The table below lists the distance to the site's neighbours, change in volume per atom, substitution energy and density of states near the Fermi level of 6 gold-doped crystals, all calculated with PBEsol in VASP.

```
crystal    crystal structure                      defect  mean distance to neighbours (Å)  change in volume (%)  substitution energy (eV)  DOS within 0.4 eV of the Fermi level (states/eV per atom)
CoNi3Si8                Cmmm  Au-doped, cell of 24 atoms                           2.4914                 4.689                     2.569                                                       0.26
YRh2Si2               I4/mmm  Au-doped, cell of 25 atoms                           2.4954                 0.804                     1.680                                                       0.46
Li2InNi                F-43m  Au-doped, cell of 32 atoms                           2.6371                 0.074                    −0.619                                                       0.45
LaCu4Pd                  R3m  Au-doped, cell of 24 atoms                           2.8139                 0.905                     0.327                                                       0.46
Nb3Ir                  Pm-3n  Au-doped, cell of 32 atoms                           2.8966                 0.429                     1.235                                                       0.80
SrGa2CdPd               Cmme  Au-doped, cell of 30 atoms                           2.8977                −0.914                    −0.457                                                       0.51
```

The largest distance to the site's neighbours belongs to Au-doped SrGa2CdPd and the smallest distance to the site's neighbours to Au-doped CoNi3Si8, with 2.8977 Å and 2.4914 Å respectively. Crystals with a higher density of states near the Fermi level mostly have a larger distance to the site's neighbours as well, though the trend is not strict. Compare Au-doped YRh2Si2 with Au-doped Li2InNi: the density of states near the Fermi level is higher for Au-doped YRh2Si2 (0.46 states/eV per atom against 0.45 states/eV per atom), while the distance to the site's neighbours is smaller (2.4954 Å against 2.6371 Å).

Each defect is neutral, and any atom added or removed is exchanged with its pure element.